The volume per atom, maximum zone-centre phonon frequency without LO shift, elastic constant C13 and formation energy of crystals of space group P4mm

The table below lists the volume per atom, maximum zone-centre phonon frequency without LO shift, elastic constant C13 and formation energy of 8 crystals of space group P4mm, all calculated with MACE-MPA-0+D3(BJ) in MACE.

```
crystal,volume per atom (Å³),"max. phonon at Γ, no LO shift (cm⁻¹)",C13 (GPa),formation energy (eV/atom)
CdPb3O4,19.225,492.88,18,-1.1581
Bi2IBrO2,22.005,453.63,14,-1.3791
Ba2TaGaN4,16.339,729.41,66,-0.9398
Cu2Bi2SeSO2,16.365,415.67,68,-0.8277
Cu2ICl,21.368,192.00,21,-0.3585
MgPbO2,16.991,556.19,20,-1.8096
BaCaTi2O6,12.408,762.26,81,-3.3111
CdPbO2,17.867,453.10,22,-1.0578
```

In general, the volume per atom is smaller where the elastic constant C13 is higher, with some exceptions. A case that does not fit is that of Cu2Bi2SeSO2 and Ba2TaGaN4. The elastic constant C13 is 68 GPa for Cu2Bi2SeSO2 and 66 GPa for Ba2TaGaN4, and the volume per atom is 16.365 Å³ and 16.339 Å³, so the crystal with the higher elastic constant C13 here has the larger volume per atom.